**Fermi velocities of crystals that contain indium**

The values in this table are calculated Fermi velocities for 10 crystals that contain indium, obtained with WC as implemented in FLEUR MaX-R8.1. Structures used here come from an earlier relaxation with PBE. No calculation is needed for the mean atomic mass, which follows from the formula.

| crystal | mean Fermi velocity (×10⁵ m/s) | mean atomic mass (u) |
|---|---|---|
| GaIn (I-4m2) | 12.7 | 92.3 |
| In2Au (antifluorite) | 11.6 | 142.2 |
| InCu3 (Cu3Au type) | 11.5 | 76.4 |
| In2Pt (antifluorite) | 10.9 | 141.6 |
| InTe (rock salt) | 9.3 | 121.2 |
| InBi (P4/nmm) | 6.4 | 161.9 |
| InBSb2 (R3m) | 4.6 | 92.3 |
| InN (WC type) | 4.1 | 64.4 |
| InPt3 (Cu3Au type) | 3.8 | 175.0 |
| Sr2NdIn (Heusler) | 0.5 | 108.6 |

Within this table, the mean atomic mass does not follow the Fermi velocity in any clear way. Although their Fermi velocities are close (11.6 ×10⁵ m/s for In2Au, 11.5 ×10⁵ m/s for InCu3), the mean atomic mass of In2Au is 142.2 u and that of InCu3 is 76.4 u.